The calculations used PBEsol in the unnamed plane-wave code and cover 15 point defects in crystals that contain silicon. For each, the table gives the change in volume per atom and distance to the site's neighbours.

```
crystal	crystal structure	defect	change in volume (%)	mean distance to neighbours (Å)
Si2Ge3Sn	I-4m2	C-doped, +1% biaxial strain in the (001) plane, cell of 30 atoms	-2.796	2.13
Si3Ge	P2/m	P-doped, cell of 32 atoms	-0.701	2.36
Cu2HgSiTe4	I-42m	Cd-doped, cell of 40 atoms	-0.020	2.81
Y2Sc2Si3	P-6m2	Ge-doped, cell of 28 atoms	0.256	2.92
HfTiIr2Si4	Pm	12.5% Zn, +2% biaxial strain in the (001) plane	0.341	2.64
ThCu2Si2	I4/mmm	La-doped, cell of 25 atoms	0.447	3.16
ZrSiS	P4/nmm	25% Ga	0.951	2.67
Ti3TaSi8	Cm	Hf-doped, cell of 24 atoms	1.612	2.72
Si11Ge3	Cm	Bi-doped, cell of 28 atoms	2.007	2.67
TiSiGe	Fdd2	12.5% Zr	2.085	2.78
SmMn2Si2	I4/mmm	25% Mo, −3% biaxial strain in the (001) plane	2.567	2.46
PtSi	Pnma	12.5% Zr	2.975	2.75
V3Si	P4_2/mmc	16.7% Ta, +1.5% biaxial strain in the (001) plane	3.611	2.76
In2Si2O7	C2/m	Ge-doped, cell of 44 atoms	3.890	1.96
SiO2	rutile	12.5% Se	5.841	1.96
```

We find no clear link between the change in volume per atom and the distance to the site's neighbours in this set.